Calculated values of bulk modulus, transverse speed of sound and volume per atom are given for 11 crystals that contain oxygen. The calculations used SevenNet-0 in SevenNet.

| crystal | structure | bulk modulus (GPa) | transverse speed of sound (km/s) | volume per atom (Å³) |
|---|---|---|---|---|
| Si2GeSnO8 | C2/m | 240.1 | 4.931 | 9.531 |
| Hf2SiGeO8 | P-1 | 210.5 | 3.728 | 10.663 |
| SiGeSn2O8 | Cmm2 | 192.6 | 4.170 | 10.655 |
| MgGeO3 | Pnma | 185.7 | 4.470 | 9.569 |
| Al5In3O12 | P1 | 176.3 | 3.921 | 9.837 |
| MgSc4ZnO8 | F-43m | 140.3 | 4.044 | 12.262 |
| ScAlGaInO6 | Cm | 139.4 | 3.498 | 12.086 |
| InFeO3 | cubic perovskite | 124.0 | 2.453 | 11.390 |
| Ti4Pb2ClO9F | Cm | 92.9 | 2.488 | 14.166 |
| SrCaCr2O4 | I4/mmm | 92.0 | 3.355 | 13.713 |
| K2Si2Ge2O7 | P-3m1 | 46.7 | 2.861 | 15.589 |

The bulk modulus and the volume per atom broadly run in opposite directions: crystals with a higher bulk modulus generally have a smaller volume per atom. For Hf2SiGeO8 and MgGeO3 the order is different: Hf2SiGeO8 has the higher bulk modulus (210.5 GPa versus 185.7 GPa), while its volume per atom (10.663 Å³) is larger than that of MgGeO3 (9.569 Å³). Of all the entries, K2Si2Ge2O7 has the largest volume per atom, at 15.589 Å³. The smallest volume per atom, 9.531 Å³, is found for Si2GeSnO8.